### Results for sheets that contain iodine: mean nearest-neighbour distance and minimum direct gap

The table lists 16 sheets that contain iodine with their mean nearest-neighbour distance and minimum direct gap. All values were calculated with r2SCAN+D3(BJ) in GPAW 26.7.0.

```
crystal                        form  mean nearest-neighbour distance (Å)  minimum direct gap (eV)
PbI2                       2 layers                                3.243                      2.9
CaI2                   single layer                                3.141                      4.9
BiTeI                      3 layers                                3.116                      1.2
SbI3                       2 layers                                3.016                      2.4
GeI2                   single layer                                3.006                      2.8
CdI2                   single layer                                3.003                      3.1
SnPbI6                 single layer                                2.934                      1.2
MgI2                       3 layers                                2.925                      4.7
HgI2                   single layer                                2.838                      2.3
Ag2IBr       turned 180°, I over Ag                                2.781                      1.7
Tl2Pt4Bi3I3                2 layers                                2.754                      1.0
LiAuI4                 single layer                                2.704                      1.1
ZnI2                       3 layers                                2.623                      3.1
CuI              parallel, I over I                                2.595                      2.3
Mg3ICl5                single layer                                2.545                      5.9
SbAsI3Cl3                  2 layers                                2.503                      2.8
```

Across these crystals, the mean nearest-neighbour distance says little about the minimum direct gap. The mean nearest-neighbour distance is largest for PbI2 (3.243 Å) and smallest for SbAsI3Cl3 (2.503 Å).